# Calculated density, lattice parameter a and Fermi velocity for crystals with the rock-salt structure

The table lists the density, lattice parameter a and Fermi velocity of 10 crystals with the rock-salt structure, calculated with rev-vdW-DF2 in CP2K 2026.2.

```
crystal  density (g/cm³)  a (Å)  mean Fermi velocity (×10⁵ m/s)
CdO                 7.90   4.76                            2.22
ZnSe                6.22   5.36                            4.84
MoN                 8.94   4.34                            5.91
ScBi                7.65   6.04                            6.18
ScSe                5.07   5.46                            6.46
NbC                 7.69   4.49                            8.02
NbN                 8.20   4.42                            8.20
YSe                 5.88   5.75                            8.53
YS                  4.82   5.50                            8.87
ZrN                 7.20   4.60                           10.20
```

The density is highest for MoN, at 8.94 g/cm³, and lowest for YS, at 4.82 g/cm³. Crystals with a larger lattice parameter a mostly have a lower density.

ScBi and ScSe run counter to this tendency. The lattice parameter a of ScBi (6.04 Å) exceeds that of ScSe (5.46 Å), whereas the density of ScBi (7.65 g/cm³) is higher than that of ScSe (5.07 g/cm³). For the 3 entries that contain selenium, the mean density comes to 5.72 g/cm³. The other entries average 7.49 g/cm³.